The table holds calculated maximum zone-centre phonon frequency without LO shift, minimum optical phonon frequency and density for 12 crystals of space group P3m1. All runs used GFN1-xTB in tblite.

```json
[
  {"crystal": "HfSi4C5", "max. phonon at Γ, no LO shift (cm⁻¹)": 852, "min. optical phonon at Γ (cm⁻¹)": 55.5, "density (g/cm³)": 4.75},
  {"crystal": "NbSi5C6", "max. phonon at Γ, no LO shift (cm⁻¹)": 821, "min. optical phonon at Γ (cm⁻¹)": 76.1, "density (g/cm³)": 3.61},
  {"crystal": "NbSi4C5", "max. phonon at Γ, no LO shift (cm⁻¹)": 808, "min. optical phonon at Γ (cm⁻¹)": 78.7, "density (g/cm³)": 3.73},
  {"crystal": "TiSi4C5", "max. phonon at Γ, no LO shift (cm⁻¹)": 798, "min. optical phonon at Γ (cm⁻¹)": 99.7, "density (g/cm³)": 3.24},
  {"crystal": "TaSi4Ge2C3", "max. phonon at Γ, no LO shift (cm⁻¹)": 755, "min. optical phonon at Γ (cm⁻¹)": -30.7, "density (g/cm³)": 5.42},
  {"crystal": "NbSi4Ge2C3", "max. phonon at Γ, no LO shift (cm⁻¹)": 755, "min. optical phonon at Γ (cm⁻¹)": -34.7, "density (g/cm³)": 4.42},
  {"crystal": "Si6Ge7Sn2C", "max. phonon at Γ, no LO shift (cm⁻¹)": 685, "min. optical phonon at Γ (cm⁻¹)": -176.3, "density (g/cm³)": 4.28},
  {"crystal": "Al3In3AsP5", "max. phonon at Γ, no LO shift (cm⁻¹)": 391, "min. optical phonon at Γ (cm⁻¹)": 27.5, "density (g/cm³)": 3.80},
  {"crystal": "AlGa3SbAs3", "max. phonon at Γ, no LO shift (cm⁻¹)": 370, "min. optical phonon at Γ (cm⁻¹)": 18.8, "density (g/cm³)": 4.93},
  {"crystal": "GaIn2P3", "max. phonon at Γ, no LO shift (cm⁻¹)": 356, "min. optical phonon at Γ (cm⁻¹)": 43.0, "density (g/cm³)": 4.36},
  {"crystal": "Ga2InP3", "max. phonon at Γ, no LO shift (cm⁻¹)": 356, "min. optical phonon at Γ (cm⁻¹)": 50.6, "density (g/cm³)": 4.10},
  {"crystal": "Ga5SbAs6", "max. phonon at Γ, no LO shift (cm⁻¹)": 230, "min. optical phonon at Γ (cm⁻¹)": -28.7, "density (g/cm³)": 5.11}
]
```

I see a tendency for a higher density to go with a lower minimum optical phonon frequency. It is not without exceptions. I note an exception in AlGa3SbAs3 and Si6Ge7Sn2C. The density is 4.93 g/cm³ for AlGa3SbAs3 and 4.28 g/cm³ for Si6Ge7Sn2C, and the minimum optical phonon frequency is 18.8 cm⁻¹ and -176.3 cm⁻¹, so the minimum optical phonon frequency of AlGa3SbAs3 is higher. Si6Ge7Sn2C and GaIn2P3 share almost the same density, at 4.28 g/cm³ and 4.36 g/cm³, but their minimum optical phonon frequency differs, -176.3 cm⁻¹ for Si6Ge7Sn2C and 43.0 cm⁻¹ for GaIn2P3. The highest density in the table belongs to TaSi4Ge2C3, at 5.42 g/cm³, and the lowest to TiSi4C5, at 3.24 g/cm³. Reading the table: frequencies below zero stand for imaginary modes, and a structure with such a mode is not stable in this form.